**Calculated substitution energy and density of states near the Fermi level of point defects in crystals that contain niobium**

We start from a table of 14 point defects in crystals that contain niobium. For each one it gives the substitution energy and density of states near the Fermi level, as calculated with PBE in VASP 6.6.1.

| crystal | crystal structure | defect | substitution energy (eV) | DOS within 0.4 eV of the Fermi level (states/eV per atom) |
|---|---|---|---|---|
| Nb2C | CdI2 type | Ti-doped, cell of 27 atoms | −0.15 | 0.529 |
| Nb3Al8 | C2/m | Ge-doped, cell of 33 atoms | 0.18 | 0.437 |
| NbSnS2 | P6_3/mmc | Ga-doped, cell of 32 atoms | 0.13 | 0.360 |
| ZrNbN2 | P-6m2 | S-doped, cell of 36 atoms | 2.60 | 0.395 |
| TiNb3Mo2C3 | P3m1 | V-doped, cell of 36 atoms | 0.38 | 0.516 |
| Ta2NbSiC2 | I4mm | Hf-doped, cell of 30 atoms | −0.18 | 0.335 |
| TaNb2CN2 | P3m1 | Sn-doped, cell of 24 atoms | 4.91 | 0.413 |
| TaNbC2 | P-6m2 | Sc-doped, cell of 36 atoms | 0.74 | 0.713 |
| BaCaNb2O6 | P4mm | Na-doped, cell of 40 atoms | 0.68 | 0.252 |
| Ti3NbC4 | R-3m | P-doped, cell of 32 atoms | 0.89 | 0.271 |
| Nb3Au | Pm-3n | Cu-doped, cell of 32 atoms | 0.67 | 1.156 |
| NbAl3Pt2 | Pmc2_1 | Cu-doped, cell of 24 atoms | 1.27 | 0.499 |
| NbC | I4/mmm | N-doped, +1.6% biaxial strain in the (001) plane, cell of 32 atoms | −1.03 | 0.377 |
| ScNbIr6B | F-43m | Sn-doped, cell of 36 atoms | 1.44 | 0.384 |

The substitution energy does not follow the density of states near the Fermi level in any clear way for these crystals. The substitution energy ranges from −1.03 eV for N-doped NbC up to 4.91 eV for Sn-doped TaNb2CN2.